### Summary of maximum atomic spin moments across crystals that contain manganese

For 7 crystals that contain manganese, the table lists maximum atomic spin moments. These are calculated values, obtained with revPBE in FLEUR. These calculations start from structures relaxed earlier with PBEsol. The mean atomic mass isn't a calculated result, of course: it follows directly from the formula.

| crystal | structure | max. spin moment of an atom (μB) | mean atomic mass (u) |
|---|---|---|---|
| MnAlFeNi | F-43m | 2.7 | 49.1 |
| MnNi | P4/mmm | 2.8 | 56.8 |
| Mn2CuIr | C2/m | 2.7 | 91.4 |
| MnHg | CsCl type | 3.7 | 127.8 |
| Mn2PdIr | C2/m | 3.2 | 102.1 |
| MnS2 | Pa-3 | 1.1 | 39.7 |
| MnFePt2 | Pmmm | 3.4 | 125.2 |

If you compare two crystals, the one with the higher mean atomic mass usually has the larger maximum atomic spin moment as well. Mn2CuIr goes against this: its mean atomic mass is higher than that of MnNi (91.4 u against 56.8 u), yet its maximum atomic spin moment is smaller (2.7 μB against 2.8 μB). The maximum atomic spin moment is largest for MnHg, at 3.7 μB, and smallest for MnS2, at 1.1 μB.